Crystals of space group P-6m2 and their density and maximum zone-centre phonon frequency without LO shift

For 12 crystals of space group P-6m2, the density and maximum zone-centre phonon frequency without LO shift were obtained from SevenNet-0+D3(BJ) calculations carried out with SevenNet 0.13.0, and the results are collected in the following table. The mean atomic mass is obtained from the formula, not from the computational results.

| crystal | density (g/cm³) | mean atomic mass (u) | max. phonon at Γ, no LO shift (cm⁻¹) |
|---|---|---|---|
| GaSe | 4.979 | 74.3 | 285 |
| InTe | 5.691 | 121.2 | 206 |
| Al2CO | 3.265 | 20.5 | 759 |
| LiBiO2 | 6.653 | 62.0 | 339 |
| AlGaBi2O6 | 7.663 | 61.1 | 745 |
| WMoSe4 | 8.195 | 99.3 | 343 |
| Sc2GaInO6 | 5.053 | 37.0 | 696 |
| RbCdHCO3 | 4.110 | 37.0 | 1548 |
| SnSiO4 | 2.570 | 35.1 | 1175 |
| CrMoS4 | 4.684 | 46.0 | 426 |
| GaInS2 | 4.356 | 62.2 | 320 |
| CdAgHCO3 | 5.317 | 40.2 | 1922 |

A higher mean atomic mass is usually accompanied by a lower maximum zone-centre phonon frequency without LO shift in this table. An exception is CdAgHCO3 compared with Al2CO. Its mean atomic mass is higher: 40.2 u versus 20.5 u. Its maximum zone-centre phonon frequency without LO shift is higher: 1922 cm⁻¹ versus 759 cm⁻¹. Similarly, whereas WMoSe4 has a higher mean atomic mass than GaInS2 (99.3 u and 62.2 u respectively), the maximum zone-centre phonon frequency without LO shift of WMoSe4 is higher than that of GaInS2, with values of 343 cm⁻¹ and 320 cm⁻¹. The maximum zone-centre phonon frequency without LO shift is highest for CdAgHCO3, with 1922 cm⁻¹, and lowest for InTe, with 206 cm⁻¹.